For each of 6 crystals of two elements, the table gives the minimum optical phonon frequency, elastic constant C44, transverse speed of sound and maximum zone-centre phonon frequency without LO shift, computed with r2SCAN+rVV10 using the unnamed code.

| crystal | structure | min. optical phonon at Γ (cm⁻¹) | C44 (GPa) | transverse speed of sound (km/s) | max. phonon at Γ, no LO shift (cm⁻¹) |
|---|---|---|---|---|---|
| TaB2 | P6_3/mmc | 93.7 | 267 | 4.64 | 894.3 |
| Bi5Sb3 | R3m | 30.5 | 20 | 1.53 | 133.8 |
| SrO2 | I4/mmm | 129.3 | 38 | 3.27 | 935.3 |
| Ge3Pb | P-4m2 | 45.3 | 39 | 2.19 | 248.1 |
| BaO2 | I4/mmm | 178.9 | 31 | 2.69 | 913.5 |
| MoB2 | P6_3/mmc | 120.1 | 235 | 5.75 | 919.1 |

No crystal in the table has a transverse speed of sound above that of MoB2, which comes to 5.75 km/s, and none falls below that of Bi5Sb3, at 1.53 km/s. As a loose trend, the transverse speed of sound is higher in those crystals whose elastic constant C44 is higher. The trend is not without exceptions. The elastic constant C44 of TaB2 is higher than that of MoB2, 267 GPa compared with 235 GPa, but the transverse speed of sound of TaB2 is lower: 4.64 km/s against 5.75 km/s.